# Table of maximum gap near the Fermi level, maximum shift of a host atom and outward shift of the neighbours for point defects in crystals that contain bromine

I ran PBE+D3(BJ) calculations in VASP 6.6.1 for 8 point defects in crystals that contain bromine, and the table gives the maximum gap near the Fermi level, maximum shift of a host atom and outward shift of the neighbours that came out of them.

```
crystal	crystal structure	defect	max. gap near the Fermi level (eV)	max. shift of a host atom (Å)	mean outward shift of neighbours (Å)
BiSBr	Pnma	Br-on-S antisite, cell of 24 atoms	1.91	0.355	0.21
MgBr2	CdI2 type	Mg vacancy, −0.5% biaxial strain in the (0001) plane, cell of 26 atoms	4.27	0.046	0.04
CdHg3I3Br5	Pmm2	Cd-on-Hg antisite (next to 2 Br and 2 I), cell of 24 atoms	1.27	0.053	-0.03
ZrBrN	Pmmn	N vacancy, cell of 23 atoms	1.36	0.119	0.06
TiPBr	P3m1	Ti-on-P antisite, cell of 27 atoms	0.33	0.218	0.18
BeBr2	Ibam	Br vacancy, cell of 29 atoms	2.11	0.342	0.01
Hf2BrN2Cl	R3m	N vacancy (site 2 of 2), cell of 23 atoms	1.21	0.089	0.01
Mg2BrCl3	P3m1	Cl vacancy (site 3 of 3), cell of 23 atoms	2.22	0.040	-0.04
```

On the whole, the maximum shift of a host atom is larger where the outward shift of the neighbours is larger, though not in every case. The tendency does not hold for the N vacancy in ZrBrN and the Br vacancy in BeBr2. The outward shift of the neighbours of the N vacancy in ZrBrN is 0.06 Å and that of the Br vacancy in BeBr2 is 0.01 Å, but the maximum shift of a host atom of the N vacancy in ZrBrN, 0.119 Å, is smaller than the 0.342 Å of the Br vacancy in BeBr2. I find the largest outward shift of the neighbours for the Br-on-S antisite in BiSBr, 0.21 Å, and the smallest for the Cl vacancy in Mg2BrCl3, -0.04 Å.